# Computed values for films that contain titanium: electron affinity, minimum direct gap and ionisation energy

The following data cover 14 films that contain titanium. Their electron affinity, minimum direct gap and ionisation energy were calculated with HSE06, using VASP 6.6.1. The structures used had previously been relaxed with PBE.

\begin{tabular}{lrrrrr}
\hline
crystal & crystal structure & film & electron affinity (eV) & minimum direct gap (eV) & ionisation energy (eV) \\
\hline
TiC(110) & zinc blende & 11.7 Å & 3.1 & 0.9 & 3.91 \\
TiS2(001) & Fd-3m & 9.8 Å & 5.5 & 0.9 & 6.44 \\
TiSnS4(110) & Imma & 7.6 Å & 5.3 & 1.4 & 6.73 \\
TiSiO4(100) & Cmmm & 9.4 Å & 6.5 & 2.1 & 8.58 \\
TiHgN2(11-20) & P3m1 & 6.9 Å & 2.8 & 2.4 & 5.15 \\
TiSnO4(100) & Cmmm & 10.0 Å & 6.1 & 2.5 & 8.62 \\
Zr3Ti3S4O8(001) & – & 8 Å, S at the surface & 5.0 & 2.5 & 7.46 \\
TiO2(101) & rutile & 12.5 Å & 4.2 & 3.4 & 7.60 \\
MgTi2O5(001) & Cmcm & 10.1 Å & 3.3 & 4.2 & 7.21 \\
ZrTiO4(010) & P2\_12\_12 & 10.3 Å & 3.3 & 4.4 & 7.73 \\
ZrHfTi2O8(100) & I-4m2 & 10.2 Å & 3.5 & 4.6 & 8.08 \\
HfTiO4(010) & P2\_1/m & 5.5 Å & 3.2 & 5.3 & 8.50 \\
TiGe2O6(001) & C2 & 11.7 Å & 3.7 & 5.9 & 9.52 \\
RbNaTiF6(110) & F-43m & 9.0 Å & 3.6 & 6.3 & 9.97 \\
\hline
\end{tabular}

Compare TiSnO4(100) and HfTiO4(010): the ionisation energy differs little (8.62 eV against 8.50 eV), while the minimum direct gap differs markedly (2.5 eV against 5.3 eV). On the whole, a higher ionisation energy goes with a larger minimum direct gap. The tendency does not hold for TiSiO4(100) and MgTi2O5(001). Here the crystal with the higher ionisation energy, TiSiO4(100) (8.58 eV against 7.21 eV), has the smaller minimum direct gap (2.1 eV against 4.2 eV). The 3 crystals that contain sulfur have a mean minimum direct gap of 1.6 eV, against 3.8 eV for the rest.